### Data set on crystals of space group P4/mmm, with density, volume per atom and formation energy

The values below were calculated, not measured. They cover density, volume per atom and formation energy for 13 crystals of space group P4/mmm and were obtained with SevenNet-0 in SevenNet. The mean atomic mass was derived from the formula alone.

```
crystal,density (g/cm³),volume per atom (Å³),mean atomic mass (u),formation energy (eV/atom)
K2IBr,3.2,36.76,71,-1.677
SrHf2PbO6,8.7,14.27,75,-2.993
Al3NiRu2,7.3,13.02,57,-0.750
ZrHfSe4,6.9,23.59,98,-1.161
Ni2Cu3,9.0,11.42,62,0.023
ScNbPb2O6,7.7,13.94,65,-2.247
HfRuSe4,7.9,20.78,99,-0.540
CdPbS2,6.6,24.12,96,-0.467
CrHgPb2S4,6.3,26.31,99,-0.357
CoMo,9.9,12.95,77,0.028
Ba2TaBiO6,7.7,16.30,76,-2.438
Sr2NbSbO6,5.5,14.61,49,-2.379
HfTaPb2O6,10.3,14.04,87,-2.333
```

In volume per atom, the table spanned 11.42 Å³ (Ni2Cu3) to 36.76 Å³ (K2IBr). A tendency showed between density and volume per atom: as one rose, the other mostly fell. The comparison of SrHf2PbO6 with Al3NiRu2 ran the other way. With 8.7 g/cm³ against 7.3 g/cm³, SrHf2PbO6 had the higher density, yet its volume per atom of 14.27 Å³ was larger than the 13.02 Å³ of Al3NiRu2. Mean atomic mass explains why SrHf2PbO6 was denser than Al3NiRu2 even with a larger volume per atom. Its atoms averaged 75 u, those of Al3NiRu2 only 57 u, and density is the mean atomic mass divided by the volume per atom. Averaged over the 5 crystals that contain oxygen, the volume per atom was 14.63 Å³. For the rest it was 21.12 Å³. Some of the crystals considered exist only on paper, and calculations of this kind do not show which of them can be made.